We computed lattice parameter a and Fermi velocity with rSCAN in GPAW for 12 crystals with the bcc structure, and the table gives the results.

| crystal | a (Å) | mean Fermi velocity (×10⁵ m/s) |
|---|---|---|
| In | 3.76 | 15.95 |
| Sn | 3.77 | 15.44 |
| Sb | 3.77 | 14.85 |
| Au | 3.29 | 14.62 |
| Ag | 3.27 | 14.37 |
| Li | 3.49 | 9.20 |
| Mo | 3.15 | 8.24 |
| Ta | 3.31 | 6.15 |
| Nb | 3.29 | 5.83 |
| V | 2.99 | 4.10 |
| Ru | 3.03 | 3.89 |
| Ti | 3.24 | 2.98 |

The lattice parameter a and the Fermi velocity tend to go up together: where the lattice parameter a is larger, the Fermi velocity is mostly higher as well. Look at Ta and Ag to see that the rule is not strict: Ta has a larger lattice parameter a (3.31 Å against 3.27 Å), but a lower Fermi velocity (6.15 ×10⁵ m/s against 14.37 ×10⁵ m/s). Likewise, when we compare Li with Au, we see a larger lattice parameter a for Li (3.49 Å vs. 3.29 Å) together with a lower Fermi velocity (9.20 ×10⁵ m/s vs. 14.62 ×10⁵ m/s). Although Ag and Nb share nearly the same lattice parameter a, 3.27 Å and 3.29 Å, their Fermi velocities of 14.37 ×10⁵ m/s and 5.83 ×10⁵ m/s are clearly different.